**Calculated band gaps of crystals that contain germanium**

The table below lists the band gaps of 16 crystals that contain germanium, as calculated with HSE03 in VASP 6.6.1. The geometries were taken from an earlier relaxation with PBE. The mean atomic mass is not a calculated result. It follows directly from the chemical formula.

| crystal | structure | band gap (eV) | mean atomic mass (u) |
|---|---|---|---|
| GeSn2Te2Se | P-3m1 | 0.20 | 107 |
| Sr6SiGeO2 | Pmma | 0.53 | 66 |
| SiGe5 | Imm2 | 0.70 | 65 |
| TiGe | zinc blende | 0.65 | 60 |
| HfGeO3 | Amm2 | 3.32 | 60 |
| La3Ge2N3O4 | Immm | 1.15 | 56 |
| HfGeO4 | Pnc2 | 4.47 | 53 |
| SiGe | Imm2 | 1.00 | 50 |
| ZnGeP2 | I-42d | 1.78 | 50 |
| Ti2GePbO6 | I4mm | 2.76 | 47 |
| Si3Ge | R3m | 0.98 | 39 |
| Si2GeSn3O12 | P2 | 3.36 | 38 |
| SiGe3O8 | Cc | 3.50 | 31 |
| SiGeO4 | P2 | 5.75 | 27 |
| SiGeO4 | P6_3mc | 5.74 | 27 |
| MgV2GeO8 | Amm2 | 1.90 | 27 |

The data indicate that band gap and mean atomic mass tend to move in opposite directions. A larger band gap is mostly accompanied by a lower mean atomic mass. The tendency is not followed by HfGeO3 and Si3Ge. Here HfGeO3 has the larger band gap, 3.32 eV compared with 0.98 eV, while its mean atomic mass of 60 u is higher than the value of 39 u for Si3Ge. Of the crystals in the table, SiGeO4 (P2) has the largest band gap, at 5.75 eV, and GeSn2Te2Se has the smallest, at 0.20 eV. For the 10 crystals in the table that contain oxygen, the mean band gap amounts to 3.25 eV. The remaining crystals average 0.89 eV.